A table of densities of states near the Fermi level for crystals of three elements

Below are the densities of states near the Fermi level of 14 crystals of three elements, obtained from LDA calculations in FLEUR. The calculations rest on structures relaxed earlier with PBE. The mean atomic mass is independent of the calculations, being determined by the formula.

```
crystal	mean atomic mass (u)	DOS within 0.2 eV of the Fermi level (states/eV per atom)
Ga4Ni3Pt (R3)	81	0.33
CaIrO3 (I4/mcm)	56	0.49
NbAlRu2 (Heusler)	81	0.08
Cd2SeS (P4/mmm)	84	0.16
Sc2PdPt (Heusler)	98	0.69
FeMoP2 (P-3m1)	53	0.64
FeNiP (P-62m)	49	0.61
AlCuRu (I4mm)	64	1.00
Zr3Mo3Bi2 (R32)	122	0.65
In4As3P (Cmmm)	89	0.58
PtWGe (P-62m)	151	0.70
Mg2PbP2 (P-4m2)	64	0.45
Al2CoIr (Heusler)	76	0.42
Ni3IrSi4 (Pm)	60	0.28
```

No crystal in the table exceeds AlCuRu in density of states near the Fermi level, at 1.00 states/eV per atom, and none falls below NbAlRu2, at 0.08 states/eV per atom. No consistent trend links the density of states near the Fermi level to the mean atomic mass here.